Calculations with HSEsol in VASP 6.6.1 give the maximum atomic spin moments of 6 crystals that contain chromium. The table collects the results. The structures used here come from an earlier relaxation with PBEsol. Unlike the other columns, the mean atomic mass requires no calculation. The formula determines it.

```
crystal,structure,max. spin moment of an atom (μB),mean atomic mass (u)
Ti2Nb3CrN6,P3m1,2.6,43
MnCrTe2,Pmma,4.3,91
CrO2,fluorite,2.3,28
Zr4NbCrN6,P-3m1,2.5,49
Cr2SbTe,P-6m2,3.6,88
SrCaCr2O5,Pmmm,2.7,35
```

Among these crystals, the maximum atomic spin moment of MnCrTe2 is largest, namely 4.3 μB. That of CrO2 is smallest, namely 2.3 μB. A trend is visible. Crystals with a larger maximum atomic spin moment mostly show a higher mean atomic mass. Compare SrCaCr2O5 and Zr4NbCrN6. The maximum atomic spin moment of SrCaCr2O5 is larger, at 2.7 μB against 2.5 μB. Yet its mean atomic mass is lower: 35 u against 49 u.

Calculations of this kind do not show whether all of these crystals can be made. Some of them exist only on paper.